Computed ionisation energy, band gap and electron affinity for single layers

This table collects calculated ionisation energy, band gap and electron affinity for 19 single layers, obtained with WC in Quantum ESPRESSO 7.5. The structures were not relaxed with the method used here but with PBE.

```
crystal        ionisation energy (eV)  band gap (eV)  electron affinity (eV)
PbO                               4.5            2.5                    2.03
As2Se3                            5.5            1.7                    3.78
CrCl3                             6.6            1.7                    4.96
CrBr3                             6.3            1.5                    4.79
MoSe2                             5.4            1.5                    3.97
PtSe2                             5.8            1.4                    4.42
PbS                               4.2            1.3                    2.88
Pb2SO                             4.2            1.3                    2.86
CrI3                              5.8            1.2                    4.57
CrI2Cl                            5.9            1.2                    4.72
ScBiSb2Te4Se2                     5.3            0.9                    4.43
GeTe                              4.3            0.8                    3.48
PtTe2                             4.8            0.7                    4.08
BiSbTe3                           5.3            0.7                    4.52
BiSbTe2Se                         5.2            0.7                    4.59
Sc4Te3Se3                         5.5            0.7                    4.87
Bi3AsTe3Se3                       5.4            0.6                    4.85
Bi3SbTe3Se3                       5.4            0.4                    4.95
CoCl2                             6.2            0.1                    6.09
```

The electron affinity and the ionisation energy tend to rise together across the table. BiSbTe2Se has a larger electron affinity than As2Se3, 4.59 eV against 3.78 eV. Its ionisation energy is nevertheless lower, 5.2 eV against 5.5 eV. The electron affinity ranges from 2.03 eV for PbO to 6.09 eV for CoCl2.